Point defects in crystals that contain molybdenum and their distance to the site's neighbours and change in volume per atom

The table below lists distance to the site's neighbours and change in volume per atom for 12 point defects in crystals that contain molybdenum. All values are calculated, using PET-OMat-S in UPET 0.3.1.

| crystal | crystal structure | defect | mean distance to neighbours (Å) | change in volume (%) |
|---|---|---|---|---|
| WMoO6 | P4/n | 4.17% N | 1.6894 | 1.120 |
| MoB2 | P6_3/mmc | 3.12% C | 1.6916 | -0.330 |
| Re3MoO12 | Cmmm | 4.17% H | 1.9144 | -0.224 |
| MoSiC2 | P6_3mc | Al-doped, cell of 32 atoms | 2.0034 | 1.095 |
| CrMo3N4 | P-6m2 | In-doped, cell of 32 atoms | 2.3337 | 1.906 |
| MoN | P6_3mc | Bi-doped, cell of 32 atoms | 2.3957 | 3.837 |
| TiV2MoO10 | P4mm | Cl-doped, cell of 28 atoms | 2.4202 | 1.767 |
| W3MoO12 | P4 | As-doped, cell of 32 atoms | 2.4810 | 6.516 |
| TiMoCS | P-6m2 | 12.5% P | 2.4944 | -0.026 |
| Mo5Si3 | I4/mcm | 10% V | 2.5109 | -1.225 |
| InMo3Te3 | P6_3/m | 16.7% Se | 2.6779 | -2.033 |
| TiMoP | Pmn2_1 | 12.5% W | 2.6794 | -0.013 |

There is no clear trend between distance to the site's neighbours and change in volume per atom in these crystals. A similar distance to the site's neighbours doesn't mean a similar change in volume per atom. As-doped W3MoO12 has 2.4810 Å and TiMoCS with 12.5% P has 2.4944 Å, yet their changes in volume per atom are 6.516 % and -0.026 %.